## Crystals that contain selenium: formation energy and minimum optical phonon frequency

For 11 crystals that contain selenium, the formation energy and minimum optical phonon frequency were obtained from LDA calculations carried out with CP2K, and the results are collected in the following table.

| crystal | structure | formation energy (eV/atom) | min. optical phonon at Γ (cm⁻¹) |
|---|---|---|---|
| Pb4TeSe2S | Pmmm | −0.4814 | −52.8 |
| SnPbTeSe | R3m | −0.3711 | 27.2 |
| SnBi2Te2Se2 | R3m | −0.2609 | 38.2 |
| SbAsTe2Se | P2_1/m | −0.1179 | 49.4 |
| ZnHgSe2 | P3m1 | −0.4065 | 30.3 |
| Fe2SeS | Pmc2_1 | −0.3639 | 111.0 |
| VSe2 | CdI2 type | −0.7418 | 153.6 |
| Cd4TeSe3 | P3m1 | −0.4736 | 24.4 |
| ZrSnSe2S2 | P2/m | −0.9391 | 32.1 |
| ZnCdSe2 | P3m1 | −0.5793 | 41.4 |
| Cd3TeSe2 | P3m1 | −0.4605 | 27.0 |

Of all the entries, SbAsTe2Se shows the highest formation energy (−0.1179 eV/atom) and ZrSnSe2S2 the lowest (−0.9391 eV/atom). The formation energy and the minimum optical phonon frequency show no evident connection across these crystals.

Those 6 crystals in the table that contain tellurium average −0.3609 eV/atom in formation energy, while the others average −0.6061 eV/atom. For SnPbTeSe the formation energy is −0.3711 eV/atom and for Fe2SeS it is −0.3639 eV/atom, nearly the same value, but the minimum optical phonon frequency is 27.2 cm⁻¹ for the former and 111.0 cm⁻¹ for the latter.

Imaginary frequencies are listed in the table as negative numbers by convention, and their presence shows that the structure, as considered here, is not stable.